Table of effective electron mass, ionisation energy and mean nearest-neighbour distance, calculated with r2SCAN in VASP, covering 9 sheets that contain bismuth.

```
crystal    electron mass (mₑ)  ionisation energy (eV)  mean nearest-neighbour distance (Å)
BiCl3                   0.763                     8.0                                 2.73
BiSBr                   0.154                     7.1                                 2.84
Bi2Se3                  0.126                     6.2                                 2.90
Bi2Te2Se                0.108                     5.7                                 3.06
Ge2Bi2Se5               0.131                     5.6                                 2.83
GeBiSbSe4               0.134                     5.6                                 2.79
Bi3SbTe6                0.108                     5.5                                 3.06
BiSbTe3                 0.112                     5.4                                 3.06
Ge2Bi2Te5               0.113                     5.2                                 3.02
```

Most crystals with a larger mean nearest-neighbour distance have a smaller effective electron mass, but the trend is not strict. The trend fails for BiSBr and Ge2Bi2Se5. Although the mean nearest-neighbour distance of BiSBr is larger (2.84 Å, against 2.83 Å), its effective electron mass is larger, at 0.154 mₑ against 0.131 mₑ.